Shear modulus, volume per atom, longitudinal speed of sound and Debye temperature of crystals that contain oxygen: calculated values

For 9 crystals that contain oxygen, the shear modulus, volume per atom, longitudinal speed of sound and Debye temperature were calculated with GPAW at the PBEsol level. The results are given in the table.

```
crystal                    shear modulus (GPa)  volume per atom (Å³)  longitudinal speed of sound (km/s)  elastic Debye temperature (K)
SiO2 (C2/m)                             147.48                 8.326                               10.43                            990
CsNbO3 (cubic perovskite)               119.75                13.737                                7.17                            586
Ca2NbAlO6 (Fm-3m)                       108.57                11.236                                8.69                            736
SnO2 (Pa-3)                             107.24                11.077                                6.89                            562
NbAlPb2O6 (Fm-3m)                        95.61                11.968                                5.98                            480
KBiO3 (cubic perovskite)                 73.01                14.822                                5.43                            444
Lu2VAsO8 (I-4m2)                         59.10                12.669                                5.84                            428
Ca3SeO2 (P-3m1)                          53.33                17.020                                6.41                            483
KPO3 (R3m)                                5.04                17.083                                2.93                            192
```

Among the crystals listed, the volume per atom is largest for KPO3, at 17.083 Å³, and smallest for SiO2, at 8.326 Å³. A larger volume per atom is, in most cases, accompanied by a lower shear modulus. CsNbO3 goes against this: its volume per atom is larger than that of SnO2 (13.737 Å³ against 11.077 Å³), yet its shear modulus is higher (119.75 GPa against 107.24 GPa).